### Computed maximum zone-centre phonon frequency without LO shift and longitudinal speed of sound for a set of crystals that contain gallium

All entries in the table below, the maximum zone-centre phonon frequency without LO shift and longitudinal speed of sound of 8 crystals that contain gallium, are results of calculations with PET-OMAD-S performed in UPET. It should be kept in mind that some of these crystals exist only on paper. The calculations do not show whether each of them can actually be made.

```
crystal	max. phonon at Γ, no LO shift (cm⁻¹)	longitudinal speed of sound (km/s)
Al2GaSbAs2 (I-4m2)	353.9	4.82
Ga4Te3Se3 (C2)	244.6	3.01
VGaC2 (Cm)	843.5	6.99
AlGa3P4 (P-4m2)	444.4	6.11
AlGaCu (Pmmm)	332.7	4.93
AlGa3In2N6 (P3m1)	741.2	6.58
GaCdPd10As2 (Pmmm)	251.4	4.76
Al3Ga3InSb7 (Cm)	315.9	4.05
```

Crystals with a higher longitudinal speed of sound mostly show a higher maximum zone-centre phonon frequency without LO shift too, even if a few do not follow this pattern. Compare AlGaCu with Al2GaSbAs2. Although AlGaCu has the higher longitudinal speed of sound (4.93 km/s versus 4.82 km/s), its maximum zone-centre phonon frequency without LO shift of 332.7 cm⁻¹ is lower than that of Al2GaSbAs2, which is 353.9 cm⁻¹.